## Results for films that contain silicon: ionisation energy, electron affinity and band gap

For 7 films that contain silicon, ionisation energy, electron affinity and band gap were calculated with optB88-vdW in CP2K. The table sums up what came out. The geometries were taken as relaxed with PBEsol, a different method from the one used for these results.

\begin{tabular}{lrrrrr}
\hline
crystal & crystal structure & film & ionisation energy (eV) & electron affinity (eV) & band gap (eV) \\
\hline
TiPdSi2(010) & Pmc2\_1 & 4.8 Å & 4.81 & 4.6 & 0.2 \\
Si2GeC(010) & Cm & 3.4 Å & 4.89 & 4.0 & 0.9 \\
Si2Ge(100) & C2/m & 11.7 Å, H-capped & 4.83 & 3.7 & 1.1 \\
SiGe(110) & zinc blende & 11.8 Å, H-capped & 4.76 & 3.5 & 1.2 \\
Si3N4(0001) & P6\_3/m & 7.3 Å & 6.03 & 4.1 & 1.9 \\
SiGe2Sn(11-20) & R3m & 4.1 Å, H-capped & 4.86 & 2.9 & 2.0 \\
Al2Si2O7(001) & C2/c & 8.8 Å & 7.18 & 2.3 & 4.8 \\
\hline
\end{tabular}

The band gap is largest for Al2Si2O7(001), at 4.8 eV, and smallest for TiPdSi2(010), at 0.2 eV. Sorting by electron affinity mostly sorts by band gap in reverse: crystals with a larger electron affinity generally show a smaller band gap. Compare Si3N4(0001) with Si2Ge(100): Si3N4(0001) has the larger electron affinity, 4.1 eV against 3.7 eV, and still its band gap is larger, 1.9 eV against 1.1 eV.